For 14 gallium-doped crystals, the following table gives the distance to the site's neighbours and change in volume per atom as calculated with rev-vdW-DF2 in VASP.

```
crystal     crystal structure                      defect  mean distance to neighbours (Å)  change in volume (%)
GeSb2Se4                  R3m  Ga-doped, cell of 28 atoms                             2.59                 -0.54
TaWTe4                  P-6m2  Ga-doped, cell of 24 atoms                             2.82                 -0.38
FeI2                CdI2 type  Ga-doped, cell of 24 atoms                             2.86                  1.51
SiC                     P-6m2  Ga-doped, cell of 36 atoms                             1.89                  0.35
HfPt2SnSe8               P2/m  Ga-doped, cell of 24 atoms                             2.65                 -0.99
TaMoO4                  P-6m2  Ga-doped, cell of 24 atoms                             2.08                  0.16
PtSnSe4                 P-3m1  Ga-doped, cell of 24 atoms                             2.64                 -3.27
Mg2CdSnO4                  Pm  Ga-doped, cell of 32 atoms                             1.98                  1.60
ScGeSbTe4                 R3m  Ga-doped, cell of 28 atoms                             2.93                 -0.69
HgS                    P3_221  Ga-doped, cell of 24 atoms                             2.30                 -3.73
Ge2SeS                 Pmn2_1  Ga-doped, cell of 32 atoms                             2.48                 -0.62
GeSb2Te4                  R3m  Ga-doped, cell of 28 atoms                             2.84                 -0.51
ZrSe2               CdI2 type  Ga-doped, cell of 27 atoms                             2.65                 -1.46
Pt2Se3S                    Pm  Ga-doped, cell of 24 atoms                             2.56                  0.67
```

We find no clear connection between the distance to the site's neighbours and the change in volume per atom of these crystals. Ga-doped ScGeSbTe4 has the largest distance to the site's neighbours in the table, 2.93 Å, and Ga-doped SiC has the smallest, 1.89 Å. A close match in distance to the site's neighbours, 2.65 Å for Ga-doped HfPt2SnSe8 and 2.64 Å for Ga-doped PtSnSe4, comes here with a clear gap in change in volume per atom, -0.99 % against -3.27 %.